For 7 single layers I calculated the maximum atomic spin moment and energy above the bulk with rev-vdW-DF2, using VASP, and collected the results below.

```
crystal,max. spin moment of an atom (μB),energy above the bulk (J/m²)
CrTe2,2.67,0.521
CrCuTe2,2.95,0.441
VTeSe,0.90,0.394
CoC2S2N2,0.78,0.262
FeI2,3.36,0.248
FeBr2,3.45,0.243
FeCl2,3.50,0.236
```

Of all the crystals here, CoC2S2N2 has the smallest maximum atomic spin moment, 0.78 μB, and FeCl2 the largest, 3.50 μB. Energy above the bulk and maximum atomic spin moment tend to move in opposite directions here. The crystals with a higher energy above the bulk mostly show a smaller maximum atomic spin moment. This does not hold for CrTe2 and CoC2S2N2, though: the energy above the bulk of CrTe2 is higher (0.521 J/m² compared with 0.262 J/m²), yet its maximum atomic spin moment is larger than that of CoC2S2N2 (2.67 μB compared with 0.78 μB). 3 of the crystals contain iron. Their maximum atomic spin moment averages 3.44 μB, while the others come to 1.82 μB.